Comparing electron affinity and band gap across films that contain indium

The table below lists the electron affinity and band gap of 10 films that contain indium, and every value in it was calculated with revPBE in SIESTA. The geometry of each crystal was taken from a previous relaxation, which used PBEsol as its method.

\begin{tabular}{lrrrr}
\hline
crystal & crystal structure & film & electron affinity (eV) & band gap (eV) \\
\hline
Sc3AlIn2N6(100) & C2/m & 14.3 Å & 3.096 & 0.45 \\
InAs(110) & zinc blende & 4.3 Å & 3.247 & 1.69 \\
In5Bi2P3(100) & I-4m2 & 4.4 Å & 3.324 & 0.79 \\
AlGaInAs3(010) & Cm & 4.1 Å & 3.347 & 1.79 \\
InSb(110) & zinc blende & 11.5 Å & 3.570 & 0.75 \\
InCuO2(11-20) & R-3m & 5.0 Å & 3.867 & 0.43 \\
In2AsN(11-20) & P3m1 & 7.7 Å & 4.199 & 0.49 \\
AgInTe2(11-20) & R3m & 6.6 Å & 4.282 & 0.19 \\
InHO2(100) & Pmn2\_1 & 8.2 Å & 4.331 & 1.64 \\
Al2GaIn3As3P3(010) & Cm & 6.1 Å & 4.533 & 0.52 \\
\hline
\end{tabular}

Of all the crystals listed, Al2GaIn3As3P3(010) has the largest electron affinity (4.533 eV) and Sc3AlIn2N6(100) the smallest (3.096 eV). For these crystals, the electron affinity varies without any clear link to the band gap.